The table below lists the Debye temperature and elastic constant C33 of 11 crystals of two elements, all calculated with PET-MAD-S 1.6+D3(BJ) in UPET 0.3.1.

| crystal | structure | elastic Debye temperature (K) | C33 (GPa) |
|---|---|---|---|
| B6Sb | R-3m | 873 | 356.6 |
| Sn3N4 | P6_3/m | 298 | 260.5 |
| TaAs | I4_1md | 363 | 234.4 |
| Sn3N4 | P31c | 367 | 185.8 |
| AlAs | wurtzite | 382 | 151.5 |
| GaAs | wurtzite | 324 | 147.6 |
| ZnS | R3m | 351 | 144.6 |
| ZnSe | R3m | 275 | 120.0 |
| ZnTe | R3m | 224 | 96.4 |
| HgTe | wurtzite | 133 | 76.2 |
| CdTe | wurtzite | 153 | 67.2 |

There is a general tendency for the elastic constant C33 to be higher where the Debye temperature is higher. Compared with Sn3N4 (P6_3/m), AlAs has a higher Debye temperature (382 K vs. 298 K) and still a lower elastic constant C33 (151.5 GPa vs. 260.5 GPa), contrary to the trend. The 3 crystals that contain tellurium have a mean elastic constant C33 of 79.9 GPa, compared with 200.1 GPa for the rest.